The table covers 9 films with (110) faces. Its columns give the electron affinity, ionisation energy and band gap, computed with vdW-DF-cx in SIESTA. The calculations used structures already relaxed with a different method, PBEsol.

```
crystal        crystal structure    film  electron affinity (eV)  ionisation energy (eV)  band gap (eV)
HfSiO4(110)                F-43m   8.7 Å                     4.8                   5.670          0.825
BPC2(110)                 P222_1   5.7 Å                     4.6                   4.811          0.211
Ge2N2O(110)               Cmc2_1  14.8 Å                     4.5                   6.555          2.027
Cs2SnCl6(110)              Fm-3m  11.0 Å                     4.4                   7.041          2.601
SiGeO4(110)               C222_1  15.0 Å                     3.9                   8.199          4.262
SnPb4Se5(110)             I4/mmm  12.1 Å                     3.5                   4.248          0.786
BaLi4P2(110)            I4_1/amd   8.2 Å                     2.6                   2.856          0.232
Y2Sc3N5(110)              I4/mmm   4.7 Å                     2.4                   2.819          0.398
ZrHfO4(110)               I4_1/a   5.4 Å                     2.3                   5.170          2.835
```

SiGeO4(110) has the highest ionisation energy in the table, at 8.199 eV. Y2Sc3N5(110) has the lowest ionisation energy, at 2.819 eV. Crystals with a higher ionisation energy tend to have a larger band gap as well. The rule is not strict. BPC2(110) is an exception. Its ionisation energy is higher than that of Y2Sc3N5(110) (4.811 eV against 2.819 eV). Yet its band gap is smaller: 0.211 eV against 0.398 eV. Likewise, compare Ge2N2O(110) with ZrHfO4(110). With 6.555 eV, Ge2N2O(110) has the higher ionisation energy, while ZrHfO4(110) has 5.170 eV. Still, the band gap of Ge2N2O(110) is smaller: 2.027 eV, whereas ZrHfO4(110) has 2.835 eV. The mean ionisation energy is 6.399 eV for the 4 crystals that contain oxygen, and 4.355 eV for the rest.